The refractive index, band gap and birefringence of 12 crystals that contain magnesium have been calculated with PBEsol, using VASP 6.6.1. The results are collected in the following table.

```
crystal	long-wavelength refractive index	band gap (eV)	birefringence, extraordinary less ordinary index
MgSe (NiAs type)	2.591	2.365	0.00
MgZn3Se4 (P-43m)	2.579	1.472	0.00
MgTi2CdO6 (R3)	2.386	3.041	-0.14
MgZn5S6 (P31m)	2.374	2.294	0.02
MgS (NiAs type)	2.349	3.350	0.01
Mg2ZnS3 (I-4m2)	2.167	2.768	-0.03
MgC2 (rutile)	2.065	2.321	-0.17
Mg2ZnO3 (I4/mmm)	1.960	2.328	-0.03
MgWO4 (I4_1/amd)	1.853	4.364	0.03
Mg2GeO4 (P-3m1)	1.779	3.427	0.07
CaMg2P2O8 (R3m)	1.777	4.422	0.02
Li2MgC2O6 (R-3)	1.643	4.462	-0.17
```

Where the refractive index is higher, the band gap is mostly smaller. One exception is given by MgTi2CdO6, whose refractive index (2.386) is higher than that of MgC2 (2.065) while its band gap (3.041 eV) is larger than that of MgC2 (2.321 eV). MgSe and MgZn5S6 also depart from the tendency. Although a higher refractive index is obtained for MgSe (2.591, compared with 2.374 for MgZn5S6), its band gap of 2.365 eV is larger than the 2.294 eV found for MgZn5S6.